This table gathers calculated values of density and mean nearest-neighbour distance for 9 crystals that contain chromium. The calculations used CHGNet 0.3.0 and were run in the chgnet package. The mean atomic mass is set by the formula, not by the calculations.

```
crystal             density (g/cm³)  mean nearest-neighbour distance (Å)  mean atomic mass (u)
CrFePdPt (Pmm2)              12.408                                 2.63                   102
CrSb (NiAs type)              7.210                                 2.73                    87
LaCrGe3 (P6_3/mmc)            7.084                                 2.60                    82
Cr2CdSe4 (spinel)             5.511                                 2.57                    76
Cr2HgS4 (spinel)              5.207                                 2.44                    62
TiTa2CrO8 (Imm2)              7.093                                 1.99                    49
Cr2S3 (R-3)                   3.797                                 2.38                    40
CrB (I4_1/amd)                6.264                                 1.97                    31
CrO2 (P4_2nm)                 4.621                                 1.90                    28
```

- The mean nearest-neighbour distance and the mean atomic mass broadly rise together: where the mean nearest-neighbour distance is larger, the mean atomic mass is mostly higher.
- The trend does not hold for CrSb and CrFePdPt. Although CrSb has the larger mean nearest-neighbour distance (2.73 Å versus 2.63 Å), its mean atomic mass of 87 u is lower than the 102 u of CrFePdPt.
- The mean nearest-neighbour distance is largest for CrSb (2.73 Å) and smallest for CrO2 (1.90 Å).